## Titanium-doped crystals compared by substitution energy, distance to the site's neighbours and change in volume per atom

For 8 titanium-doped crystals, the substitution energy, distance to the site's neighbours and change in volume per atom were calculated in MACE at the MACE-MPA-0 level and are listed below.

```
crystal  crystal structure                      defect  substitution energy (eV)  mean distance to neighbours (Å)  change in volume (%)
ZrO2              P4_2/nmc  Ti-doped, cell of 24 atoms                       1.2                             1.89                 −2.25
Sc5Ge3            P6_3/mcm  Ti-doped, cell of 32 atoms                       0.3                             2.82                 −1.34
Sc                     hcp  Ti-doped, cell of 36 atoms                       0.3                             3.18                 −1.30
Hf2CO                 R-3m  Ti-doped, cell of 28 atoms                       0.1                             2.27                 −0.98
Ta2O5                 Cmmm  Ti-doped, cell of 28 atoms                       1.1                             2.01                 −0.57
V3Sn                 Pm-3n  Ti-doped, cell of 32 atoms                      −0.5                             2.90                  0.56
NbCrN               P4/nmm  Ti-doped, cell of 24 atoms                      −0.6                             2.07                  1.15
MgGa2O4               Imma  Ti-doped, cell of 28 atoms                      −2.6                             2.01                  1.18
```

- Crystals with a larger change in volume per atom mostly have a lower substitution energy, though not in every case.
- One exception: Ti-doped Ta2O5 has the larger change in volume per atom (−0.57 % against −1.34 % for Ti-doped Sc5Ge3), yet its substitution energy (1.1 eV) is higher than that of Ti-doped Sc5Ge3 (0.3 eV).
- The highest substitution energy in the table belongs to Ti-doped ZrO2 (1.2 eV), the lowest to Ti-doped MgGa2O4 (−2.6 eV).